For 10 crystals that contain phosphorus we calculated band gap, Young's modulus and elastic constant C13 with PBEsol, using the unnamed code, and collected the results in the table.

```json
[
  {"crystal": "Ta2BP (R-3m)", "band gap (eV)": 0.000, "Young's modulus (GPa)": 331, "C13 (GPa)": 164},
  {"crystal": "AlGa3P2N2 (P3m1)", "band gap (eV)": 0.000, "Young's modulus (GPa)": 138, "C13 (GPa)": 62},
  {"crystal": "AlGa4P5 (R3m)", "band gap (eV)": 1.444, "Young's modulus (GPa)": 128, "C13 (GPa)": 42},
  {"crystal": "Al2GaAs2P (P3m1)", "band gap (eV)": 1.173, "Young's modulus (GPa)": 108, "C13 (GPa)": 39},
  {"crystal": "Ca3Ag3SbP2 (P-62m)", "band gap (eV)": 0.000, "Young's modulus (GPa)": 102, "C13 (GPa)": 42},
  {"crystal": "AlInP2 (P-4m2)", "band gap (eV)": 1.499, "Young's modulus (GPa)": 98, "C13 (GPa)": 60},
  {"crystal": "Al2In3P5 (R3m)", "band gap (eV)": 1.145, "Young's modulus (GPa)": 94, "C13 (GPa)": 42},
  {"crystal": "Cd2SiSnP4 (I-4)", "band gap (eV)": 1.153, "Young's modulus (GPa)": 89, "C13 (GPa)": 59},
  {"crystal": "In6Sb2AsP3 (P3m1)", "band gap (eV)": 0.000, "Young's modulus (GPa)": 63, "C13 (GPa)": 32},
  {"crystal": "K2ZnCdP2 (P-6m2)", "band gap (eV)": 0.216, "Young's modulus (GPa)": 59, "C13 (GPa)": 10}
]
```

Ta2BP tops the table in Young's modulus with 331 GPa, while K2ZnCdP2 comes last with 59 GPa. In most pairs, the crystal with the higher Young's modulus also has the higher elastic constant C13. An exception appears with Al2GaAs2P (Young's modulus 108 GPa, elastic constant C13 39 GPa) and Cd2SiSnP4 (Young's modulus 89 GPa, elastic constant C13 59 GPa): the crystal with the higher Young's modulus, Al2GaAs2P, has the lower elastic constant C13. Likewise, AlGa4P5 has a higher Young's modulus than AlInP2 (128 GPa and 98 GPa), but the elastic constant C13 of AlGa4P5 is lower, at 42 GPa for AlGa4P5 against 60 GPa for AlInP2.